# Table of electron affinity, ionisation energy and band gap for films that contain fluorine

This table covers 7 films that contain fluorine. The electron affinity, ionisation energy and band gap shown for each were calculated with AM05, with SIESTA as the code. All calculations start from structures relaxed with PBEsol.

| crystal | crystal structure | film | electron affinity (eV) | ionisation energy (eV) | band gap (eV) |
|---|---|---|---|---|---|
| HfNF(110) | half-Heusler | 9.1 Å | 1.6 | 4.8 | 3.24 |
| Sr2Zn2AsPF2(100) | – | 8 Å, P at the surface | 1.8 | 3.2 | 1.46 |
| SrZnAsF(100) | – | 8 Å, As at the surface | 1.9 | 3.3 | 1.39 |
| Sr2Zn2SbAsF2(100) | – | 8 Å, Sb at the surface | 2.3 | 3.0 | 0.73 |
| Sr2Zn2BiAsF2(100) | – | 8 Å, Bi at the surface | 2.3 | 2.5 | 0.24 |
| Ba2Mn2Se2OF2(100) | I4/mmm | 4.2 Å | 3.3 | 3.8 | 0.48 |
| CrF3(10-10) | R-3c | 7.1 Å | 5.9 | 6.1 | 0.28 |

Broadly speaking, the crystals whose band gap is larger are the ones whose electron affinity is smaller. The trend does not hold for Ba2Mn2Se2OF2(100) and Sr2Zn2BiAsF2(100). The band gap is 0.48 eV for Ba2Mn2Se2OF2(100) and 0.24 eV for Sr2Zn2BiAsF2(100), while the electron affinity is 3.3 eV for Ba2Mn2Se2OF2(100), which is larger than the 2.3 eV of Sr2Zn2BiAsF2(100). If we take only the 4 crystals that contain zinc, the mean electron affinity is 2.1 eV. For the rest it is 3.6 eV. Looking at the electron affinity, CrF3(10-10) comes out on top with 5.9 eV, and HfNF(110) comes last with 1.6 eV.